Lattice parameter b and volume per atom of crystals of space group P2

Table of lattice parameter b and volume per atom for 8 crystals of space group P2. The calculations were done in the unnamed plane-wave code with HSE06.

| crystal | b (Å) | volume per atom (Å³) |
|---|---|---|
| Cu5Au5Sn2 | 4.716 | 16.1 |
| TaNbBi2O8 | 5.656 | 13.2 |
| TaNbIn2O8 | 5.794 | 12.0 |
| Sc2TaNbO8 | 5.682 | 11.6 |
| MgMnW2O8 | 5.736 | 11.3 |
| Ta3Mo3C5N | 5.087 | 10.6 |
| Ta3Mo3C4N2 | 5.070 | 10.5 |
| Ta3Mo3CN5 | 5.013 | 10.3 |

The volume per atom runs from 10.3 Å³ for Ta3Mo3CN5 up to 16.1 Å³ for Cu5Au5Sn2. Sorting by volume per atom leaves the lattice parameter b column without any clear trend. If we group the 3 crystals that contain molybdenum on their own, their volume per atom averages 10.5 Å³. The others average 12.8 Å³.